Crystals of four elements and their minimum direct gap and effective hole mass

This table covers 9 crystals of four elements. Their minimum direct gap and effective hole mass were calculated with LDA using GPAW. Relaxed structures served as input, obtained beforehand with PBE. The mean atomic mass is not a calculated result. It follows from the chemical formula.

| crystal | structure | minimum direct gap (eV) | mean atomic mass (u) | hole mass (mₑ) |
|---|---|---|---|---|
| Hf2TiSiO8 | Cmm2 | 2.02 | 46.7 | 2.367 |
| Al2GaAs2P | P3m1 | 1.11 | 50.8 | 0.164 |
| Al2Ga2InP5 | Imm2 | 1.34 | 46.3 | 0.388 |
| CdPbTeSe | P3m1 | 1.15 | 131.5 | 0.524 |
| Al10SbAsP8 | Pm | 0.37 | 35.7 | 0.312 |
| Li2NbOF5 | P3_1 | 4.19 | 24.2 | 3.223 |
| BaSrHf2O6 | Fm-3m | 3.48 | 67.8 | 1.219 |
| MgHfTa2O8 | P2 | 3.62 | 57.7 | 2.150 |
| Pb6TeSe4S | P-6m2 | 0.75 | 143.2 | 0.357 |

Crystals with a larger effective hole mass tend to have a larger minimum direct gap as well. Compared with BaSrHf2O6, Hf2TiSiO8 has a larger effective hole mass, 2.367 mₑ against 1.219 mₑ. Even so, its minimum direct gap of 2.02 eV is smaller than that of BaSrHf2O6, 3.48 eV. The minimum direct gap ranges from 0.37 eV for Al10SbAsP8 to 4.19 eV for Li2NbOF5. The 4 crystals that contain oxygen have a mean minimum direct gap of 3.33 eV. The others average 0.94 eV.

Some of these crystals exist only on paper, and calculations like these do not tell whether all of them can be made.